## On the effective hole mass and ionisation energy of sheets that contain sulfur

The effective hole mass and ionisation energy of 17 sheets that contain sulfur were calculated with rev-vdW-DF2 by means of VASP 6.6.1. The values are reported in the table below.

```
crystal	form	hole mass (mₑ)	ionisation energy (eV)
GeSnS3	2 layers	0.7	5.7
HfSeS	2 layers	0.2	5.9
Bi2Sb2Te5S	2 layers	0.3	5.2
HfS2	3 layers	0.3	6.5
MnPtS4	single layer	0.6	6.3
SnS2	2 layers	0.4	6.9
GeSnSeS	2 layers	0.5	4.9
Sn2SeS3	single layer	0.5	6.3
Sn2Se3S	2 layers	0.4	6.1
MoS2	2 layers	1.1	5.7
PdPtSe2S2	single layer	0.9	5.4
W2SeS3	single layer	0.4	5.7
Hf2SnS6	single layer	0.4	6.7
InS	single layer	3.8	6.6
Ga2SeS	single layer	3.0	6.2
Sn4TeSe2S	2 layers	0.2	4.3
CrPS4	2 layers	1.0	5.8
```

For MnPtS4 and Ga2SeS the ionisation energy is practically the same, 6.3 eV against 6.2 eV. The effective hole mass, however, is 0.6 mₑ in the one case and 3.0 mₑ in the other. No clear relation between the ionisation energy and the effective hole mass can be discerned in this table.